# Maximum shift of a host atom, defect formation energy and outward shift of the neighbours of aluminium vacancies

The table lists 10 aluminium vacancies with their maximum shift of a host atom, defect formation energy and outward shift of the neighbours. All values were calculated with PBEsol in the unnamed plane-wave code.

| crystal | crystal structure | defect | max. shift of a host atom (Å) | defect formation energy (eV) | mean outward shift of neighbours (Å) |
|---|---|---|---|---|---|
| ScAl2 | cubic Laves | Al vacancy, cell of 23 atoms | 0.11 | 1.2 | -0.099 |
| Zr2Al3Au | R-3m | Al vacancy, cell of 47 atoms | 0.11 | 2.7 | -0.087 |
| Al2AsP | P3m1 | Al vacancy (site 5 of 6), cell of 47 atoms | 0.37 | 4.6 | -0.012 |
| Al4CuPt3 | R3 | Al vacancy (next to 2 Cu and 5 Pt), cell of 31 atoms | 0.19 | 1.7 | -0.011 |
| Sc3AlN4 | R-3m | Al vacancy, cell of 31 atoms | 0.12 | 8.2 | 0.119 |
| Sc3Al2InN6 | P3m1 | Al vacancy (site 2 of 2), cell of 47 atoms | 0.16 | 7.4 | 0.132 |
| BaAl2 | cubic Laves | Al vacancy, cell of 23 atoms | 0.18 | 1.2 | 0.142 |
| Al4GaInN6 | Cm | Al vacancy (site 3 of 4), cell of 23 atoms | 0.22 | 9.3 | 0.190 |
| Ga3AlN4 | P3m1 | Al vacancy, cell of 31 atoms | 0.25 | 9.1 | 0.231 |
| Al2GaInN4 | Cm | Al vacancy (site 4 of 4), cell of 31 atoms | 0.33 | 9.1 | 0.300 |

The Al vacancy in Al2GaInN4 has the largest outward shift of the neighbours in the table, 0.300 Å. The Al vacancy in ScAl2 has the smallest, -0.099 Å. The outward shift of the neighbours and the defect formation energy tend to rise together. A larger outward shift of the neighbours usually comes with a higher defect formation energy. Compare the Al vacancy in BaAl2 and the Al vacancy in Al2AsP: outward shift of the neighbours 0.142 Å and -0.012 Å, defect formation energy 1.2 eV and 4.6 eV. Here the crystal with the larger outward shift of the neighbours has the lower defect formation energy, against the trend. Split the table in two. The 3 crystals that contain gallium have a mean outward shift of the neighbours of 0.240 Å. The remaining ones average 0.026 Å.